The table gives maximum gap near the Fermi level and maximum atomic spin moment for 11 point defects in crystals that contain fluorine, calculated with PBE in VASP. Geometries come from an earlier relaxation with PBEsol.

| crystal | crystal structure | defect | max. gap near the Fermi level (eV) | max. spin moment of an atom (μB) |
|---|---|---|---|---|
| CsNiF3 | P6_3/mmc | Ni vacancy, cell of 29 atoms | 1.5 | 1.919 |
| CsBrF4 | Immm | F vacancy (site 1 of 3), cell of 23 atoms | 1.8 | 0.415 |
| GaF3 | R-3c | F interstitial, cell of 33 atoms | 2.1 | 0.632 |
| K2PtF6 | P-3m1 | F interstitial, cell of 28 atoms | 2.2 | 0.398 |
| AlTlF4 | I4/mcm | S-doped, cell of 24 atoms | 2.2 | 0.370 |
| LaOF | P4/nmm | La interstitial, cell of 25 atoms | 3.1 | 0.510 |
| PbF2 | R-3m | 25% Bi, −3% biaxial strain in the (111) plane | 3.4 | 0.397 |
| Tl2SiF6 | Fm-3m | Tl vacancy, cell of 35 atoms | 4.7 | 0.444 |
| LiF | rock salt | F vacancy, cell of 31 atoms | 5.9 | 0.033 |
| BaClF | P4/nmm | Ba vacancy, cell of 23 atoms | 6.0 | 0.243 |
| AlF3 | ReO3 type | 25% Zn | 7.1 | 0.144 |

At the top of the range in maximum gap near the Fermi level stands AlF3 with 25% Zn, with 7.1 eV. At the bottom stands the Ni vacancy in CsNiF3, with 1.5 eV. On the whole, the maximum gap near the Fermi level is smaller where the maximum atomic spin moment is larger. The Tl vacancy in Tl2SiF6 goes against this. Its maximum atomic spin moment is larger than that of S-doped AlTlF4 (0.444 μB against 0.370 μB), yet its maximum gap near the Fermi level is larger (4.7 eV against 2.2 eV).